Computed formation energy, Poisson's ratio, elastic constant C11 and elastic constant C44 across crystals that contain selenium

Using VASP with PBEsol, we obtained the formation energy, Poisson's ratio, elastic constant C11 and elastic constant C44 of 7 crystals that contain selenium, listed below.

```
crystal             formation energy (eV/atom)  Poisson's ratio  C11 (GPa)  C44 (GPa)
MgPbTeSe (R3m)                         -0.7124            0.284         84      33.43
GaCuSe2 (P6_3/mmc)                     -0.1924            0.405         71       1.30
MgSnPbSe3 (P3m1)                       -0.7091            0.284         91      40.71
CsAu3Se2 (P-3m1)                       -0.3982            0.297         28      11.45
Cs2HgSe (Heusler)                      -0.7663            0.284         22      12.72
NbCu3Se4 (P-43m)                       -0.4928            0.241         86      19.70
Zn2BeSeS2 (I-4m2)                      -0.8086            0.292        138      49.42
```

As a general tendency, the elastic constant C44 is lower in crystals whose formation energy is higher. An exception appears for MgSnPbSe3 and Cs2HgSe, where MgSnPbSe3 has the higher formation energy (-0.7091 eV/atom against -0.7663 eV/atom) but a higher elastic constant C44 (40.71 GPa against 12.72 GPa). GaCuSe2 shows the highest formation energy in the table, at -0.1924 eV/atom, while Zn2BeSeS2 shows the lowest, at -0.8086 eV/atom.